Calculated band gaps of crystals of space group Imm2

We calculated the band gaps of 15 crystals of space group Imm2 with rSCAN as implemented in GPAW 26.7.0, and the values are collected in the table. Keep in mind where the structures come from. They were relaxed earlier with r2SCAN. A note on the mass column. No calculation is needed for it. It comes from the chemical formula alone.

```
crystal	mean atomic mass (u)	band gap (eV)
HfTiSn2O8	49	2.46
Ga2InAs2P	73	0.94
CsRbPdBr5F	83	0.81
AlIn2AsP2	66	1.47
Si2GeSnO8	31	3.43
YScInN3	48	1.61
AlGa4As5	68	1.26
Al2InAsP2	51	1.53
In3AsPN	77	0.00
In2BAsP2	63	0.54
AlGa4Sb5	91	0.68
YSc2AlInN5	39	1.20
Al2GaAsP2	43	1.78
HfTi2SnO8	43	2.32
Al5As3P2	42	1.67
```

- In this set, Si2GeSnO8 has the largest band gap: 3.43 eV. In3AsPN lies at the other end, with 0.00 eV.
- The band gap and the mean atomic mass tend to move in opposite directions in this table. A crystal with a larger band gap will most often have a lower mean atomic mass. A few may break the pattern.
- The trend does not hold for every pair. Compare HfTiSn2O8 with YSc2AlInN5. The band gap of HfTiSn2O8 is 2.46 eV, that of YSc2AlInN5 is 1.20 eV. But the mean atomic mass of HfTiSn2O8 is higher, at 49 u against 39 u.
- Another exception is Ga2InAs2P compared with In2BAsP2. The band gap of Ga2InAs2P is larger (0.94 eV vs. 0.54 eV). Its mean atomic mass, however, is higher (73 u vs. 63 u).